I ran SevenNet-l3i5 calculations in SevenNet for 8 crystals of three elements. The table gives their minimum optical phonon frequency, maximum zone-centre phonon frequency without LO shift, mean nearest-neighbour distance and density.

| crystal | min. optical phonon at Γ (cm⁻¹) | max. phonon at Γ, no LO shift (cm⁻¹) | mean nearest-neighbour distance (Å) | density (g/cm³) |
|---|---|---|---|---|
| Mn3Co2Ni (P4/mmm) | 39 | 227.2 | 2.4944 | 7.8 |
| CdPbP2 (P-4m2) | 53 | 270.1 | 2.6341 | 5.6 |
| Mn3Co2Pt5 (P2/m) | 38 | 274.9 | 2.6322 | 14.9 |
| Zn7Se5S2 (R3m) | 27 | 300.5 | 2.4328 | 4.8 |
| Si4Ge5Sn (Cm) | 62 | 344.0 | 2.4426 | 4.3 |
| LiSbF6 (R-3) | -108 | 634.0 | 1.9550 | 3.1 |
| HfSn3O8 (C2/m) | 99 | 735.0 | 2.0909 | 7.2 |
| MoSi2C3 (Imm2) | 138 | 792.0 | 1.9060 | 4.6 |

Maximum zone-centre phonon frequency without LO shift and mean nearest-neighbour distance mostly move in opposite directions. Where the maximum zone-centre phonon frequency without LO shift is higher, the mean nearest-neighbour distance is usually smaller. Compare CdPbP2 with Mn3Co2Ni. CdPbP2 has the higher maximum zone-centre phonon frequency without LO shift of the two, 270.1 cm⁻¹ against 227.2 cm⁻¹. Its mean nearest-neighbour distance is still larger, 2.6341 Å against 2.4944 Å. CdPbP2 has the largest mean nearest-neighbour distance in the table, at 2.6341 Å. MoSi2C3 has the smallest, at 1.9060 Å. In the phonon table, a negative frequency stands for an imaginary one. An imaginary frequency means that the structure is not stable in this form.